The table below lists the maximum atomic spin moments of 14 crystals that contain zirconium, which I calculated with PBEsol in SIESTA. Unlike the other columns, the mean atomic mass came from the formula alone.

| crystal | structure | max. spin moment of an atom (μB) | mean atomic mass (u) |
|---|---|---|---|
| ZrCoF6 | Fm-3m | 2.688 | 33.0 |
| ZrVO4 | Pc | 0.976 | 34.4 |
| Ca2ZrRuO6 | Fm-3m | 1.319 | 36.8 |
| Sr3ZrTiRuO9 | P3m1 | 1.289 | 43.1 |
| ZrFe6Si6 | P6/mmm | 1.271 | 45.8 |
| Zr3VN4 | Cmmm | 1.215 | 47.6 |
| ZrFe6Si5Ge | P-6m2 | 1.310 | 49.2 |
| SrZrRuPbO6 | I-4 | 1.328 | 58.3 |
| Zr2HfVN4 | Cmmm | 1.253 | 58.5 |
| Zr2VC | P6_3/mmc | 1.289 | 61.4 |
| ZrFe6SiGe5 | P-6m2 | 1.461 | 62.9 |
| ZrFe6Ge6 | P6/mmm | 1.594 | 66.3 |
| ZrMn2 | P6_3/mmc | 0.861 | 67.0 |
| ZrRuPb2O6 | I4/m | 1.310 | 70.3 |

Plotting the maximum atomic spin moment against the mean atomic mass for these crystals gave no clear pattern. The smallest maximum atomic spin moment belonged to ZrMn2 (0.861 μB) and the largest maximum atomic spin moment to ZrCoF6 (2.688 μB). A close pair in mean atomic mass was ZrFe6Ge6 and ZrMn2, at 66.3 u and 67.0 u. Their maximum atomic spin moment was not close at all: 1.594 μB and 0.861 μB.